### Calculated volume per atom and density of crystals that contain calcium

The values in the table below are the volume per atom and density of 15 crystals that contain calcium, calculated with PBE+U using SIESTA 5.4.2. The mean atomic mass follows from the formula of each crystal and is not one of the calculated results.

\begin{tabular}{lrrr}
\hline
crystal & mean atomic mass (u) & volume per atom (Å³) & density (g/cm³) \\
\hline
SrCaTi2O6 (Pmm2) & 32 & 12.2 & 4.36 \\
SrCaTi2O6 (Fm-3m) & 32 & 12.2 & 4.34 \\
Ca2ZnCoSi4O12 (C2) & 25 & 11.4 & 3.70 \\
SrCaSn2O6 (Imm2) & 46 & 13.7 & 5.59 \\
SrCaTi2O6 (P4/mmm) & 32 & 12.2 & 4.36 \\
Ca2ZrTiO6 (C2/m) & 32 & 12.5 & 4.18 \\
CaTiO3 (Amm2) & 27 & 12.0 & 3.77 \\
CaZnSi2O6 (C2/c) & 26 & 11.4 & 3.74 \\
CaTiO3 (cubic perovskite) & 27 & 11.9 & 3.78 \\
CsCaF3 (cubic perovskite) & 46 & 18.8 & 4.06 \\
CaCoSi2O6 (C2/c) & 25 & 11.3 & 3.68 \\
SrCaHf2O6 (P4/mmm) & 58 & 14.0 & 6.87 \\
SrCaZr2O6 (Imm2) & 41 & 13.8 & 4.88 \\
Ba2CaTi3O9 (Cmm2) & 40 & 12.9 & 5.16 \\
CaZrO3 (Imma) & 36 & 13.4 & 4.45 \\
\hline
\end{tabular}

CsCaF3 comes out with the largest volume per atom in the table (18.8 Å³), and CaCoSi2O6 with the smallest volume per atom (11.3 Å³). The volume per atom follows the mean atomic mass fairly well, in the sense that crystals whose mean atomic mass is higher mostly have a larger volume per atom too.

An example that does not follow the pattern is SrCaSn2O6, whose mean atomic mass of 46 u exceeds the 41 u of SrCaZr2O6, while the volume per atom of SrCaSn2O6 (13.7 Å³) is smaller than that of SrCaZr2O6 (13.8 Å³). The mean volume per atom is 11.4 Å³ for the 3 crystals that contain silicon and 13.3 Å³ for all the others.